The table below lists the band gap and density of 8 crystals of space group Cmcm that contain bismuth. All values were calculated with PBEsol in VASP 6.6.1.

| crystal | band gap (eV) | density (g/cm³) |
|---|---|---|
| Ca4BiAsO | 0.9 | 4.53 |
| BiPO4 | 3.8 | 6.32 |
| CaBi2 | 0.0 | 8.49 |
| SrBi2 | 0.0 | 8.66 |
| LiBi2 | 0.0 | 8.80 |
| MgBi2 | 0.0 | 8.95 |
| YBi2 | 0.0 | 9.85 |
| FeBi | 0.0 | 11.39 |

The density and the band gap tend to move in opposite directions, so a higher density usually comes with a smaller band gap. BiPO4 and Ca4BiAsO go against this tendency. BiPO4 has the higher density of the two (6.32 g/cm³ against 4.53 g/cm³), but its band gap (3.8 eV) is larger than that of Ca4BiAsO (0.9 eV). Looking at the density, the two ends of the range are FeBi with 11.39 g/cm³ and Ca4BiAsO with 4.53 g/cm³.